The table below lists the mean nearest-neighbour distance and work function of 17 films with (0001) faces, all calculated with PBE in Quantum ESPRESSO.

| crystal | crystal structure | film | mean nearest-neighbour distance (Å) | work function (eV) |
|---|---|---|---|---|
| TiW4(0001) | R-3m | 13.8 Å | 2.649 | 4.08 |
| NiPdIr(0001) | – | 13 Å, Pd at the surface | 2.593 | 5.10 |
| FeCoPt(0001) | – | 12 Å, Pt at the surface | 2.497 | 5.10 |
| ZnPd3(0001) | P6_3/mmc | 9.0 Å | 2.720 | 4.87 |
| HfSn2(0001) | P6_222 | 7.7 Å | 2.999 | 4.03 |
| Li(0001) | hcp | 12.7 Å | 2.990 | 3.35 |
| Hf(0001) | hcp | 7.6 Å | 3.055 | 4.28 |
| In3Pd2(0001) | P-3m1 | 11.3 Å | 2.785 | 4.15 |
| Tl(0001) | hcp | 11.1 Å | 3.394 | 3.42 |
| Sn3N4(0001) | P6_3/m | 8.7 Å | 2.031 | 5.72 |
| Cu2Ag(0001) | – | 7 Å, Cu at the surface | 2.713 | 4.52 |
| NbSi2(0001) | P6_422 | 4.4 Å | 2.587 | 4.35 |
| Al3Ni2(0001) | P-3m1 | 14.8 Å | 2.440 | 4.34 |
| NiIr2(0001) | – | 13 Å, Ir at the surface | 2.578 | 5.52 |
| TiAg(0001) | – | 9 Å, Ag at the surface | 2.821 | 3.84 |
| ScHf3(0001) | P6_3/mmc | 7.6 Å | 3.062 | 4.14 |
| WMo3(0001) | R-3m | 5.5 Å | 2.533 | 4.04 |

The work function and the mean nearest-neighbour distance mostly ran in opposite directions: crystals with a larger work function generally showed a smaller mean nearest-neighbour distance. Against this tendency, ZnPd3(0001) had a larger work function than WMo3(0001) (4.87 eV against 4.04 eV) but a mean nearest-neighbour distance that was larger (2.720 Å against 2.533 Å). NiPdIr(0001) and Al3Ni2(0001) were a further exception: NiPdIr(0001) had the larger work function of the two (5.10 eV against 4.34 eV), yet its mean nearest-neighbour distance was larger than that of Al3Ni2(0001) (2.593 Å against 2.440 Å). Averaged over the 3 crystals that contain nickel, the work function was 4.99 eV. For the other crystals, the mean was 4.28 eV. Of the crystals in the table, Sn3N4(0001) had the largest work function, at 5.72 eV, and Li(0001) the smallest work function, at 3.35 eV.